Crystals that contain rhodium compared by Debye temperature and longitudinal speed of sound

For this exercise we calculated the Debye temperature and longitudinal speed of sound of 19 crystals that contain rhodium with r2SCAN, using the unnamed plane-wave code, and collected the results in the table. The mean atomic mass is included for comparison. It is taken from the formula and does not depend on the calculations.

```
crystal	structure	elastic Debye temperature (K)	mean atomic mass (u)	longitudinal speed of sound (km/s)
Rh2O3	R-3c	570	50.76	7.10
Al2FeRh	Heusler	606	53.18	7.26
Al5RhMo2	P4/mmm	468	53.72	6.58
V6CoRh	Pm-3	556	58.44	7.14
NbV5CoRh	Pmm2	515	63.68	6.83
AlRh	NiAs type	428	64.95	6.09
AlRh	P3m1	415	64.95	5.78
TiAlRhRu	P4mm	507	69.71	6.67
MnCoRhGe	F-43m	418	72.35	5.69
Al3NiPtRh	P4mm	391	72.94	5.61
GaRh5P	P4/mmm	402	87.89	5.81
LiLuRhSb	F-43m	310	101.64	4.38
RhRu	P4/mmm	547	101.99	6.77
Rh3Ru	Cu3Au type	526	102.45	6.57
AgRhRu2	P3m1	390	103.23	5.46
Cu2RhIr	P3m1	386	105.56	5.19
NaLuRhSb	F-43m	278	105.66	4.13
Ag2RhIr	P3m1	296	127.72	4.42
PtRhIr2	I4/mmm	401	170.61	5.30
```

Of the crystals in the table, Al2FeRh has the highest Debye temperature, 606 K, and NaLuRhSb has the lowest, 278 K. In most cases, the crystal with the higher longitudinal speed of sound also has the higher Debye temperature. Compare TiAlRhRu with Rh3Ru. Although TiAlRhRu has the higher longitudinal speed of sound of the two (6.67 km/s against 6.57 km/s), its Debye temperature of 507 K is lower than the 526 K of Rh3Ru. Among the crystals that contain iridium, 3 in number, the Debye temperature averages 361 K. The other crystals average 458 K.